## Crystals that contain hafnium: volume per atom and density

The entries in the table are the volume per atom and density of 14 crystals that contain hafnium, computed with PET-OMat-S+D3(BJ) in UPET. No calculation enters the mean atomic mass. It follows from the formula of each crystal.

| crystal | structure | mean atomic mass (u) | volume per atom (Å³) | density (g/cm³) |
|---|---|---|---|---|
| HfPtSe2S2 | Pm | 99.27 | 21.129 | 7.8 |
| ZrHfSe4 | C2/m | 97.60 | 24.321 | 6.7 |
| HfSeS | C2/m | 96.51 | 23.103 | 6.9 |
| HfBrN | Pmmn | 90.80 | 20.924 | 7.2 |
| Ba4HfO6 | R-3c | 74.89 | 18.453 | 6.7 |
| Sm2Hf2O7 | Fd-3m | 69.97 | 13.436 | 8.6 |
| Zr2Hf3S10 | C2/m | 69.23 | 21.626 | 5.3 |
| HfWO5 | I4mm | 63.19 | 19.613 | 5.3 |
| Zr2HfS6 | P-31m | 61.48 | 21.712 | 4.7 |
| ZrHfO4 | P2_1/c | 55.62 | 12.709 | 7.3 |
| Zr4HfO10 | I4/m | 46.89 | 10.926 | 7.1 |
| Zr2HfGeO8 | Amm2 | 46.80 | 11.054 | 7.0 |
| HfTiGe2O8 | Pmm2 | 41.63 | 11.239 | 6.2 |
| HfTi3O8 | Cm | 37.51 | 12.136 | 5.1 |

If the crystals are compared in pairs, the one with the larger volume per atom mostly has the higher mean atomic mass too. Zr2HfS6 and Ba4HfO6 go against this trend. Zr2HfS6 has the larger volume per atom of the two (21.712 Å³ against 18.453 Å³), yet its mean atomic mass, 61.48 u, is lower than that of Ba4HfO6, 74.89 u. The mean volume per atom is 13.696 Å³ for the 8 crystals that contain oxygen and 22.136 Å³ for all other crystals in the table.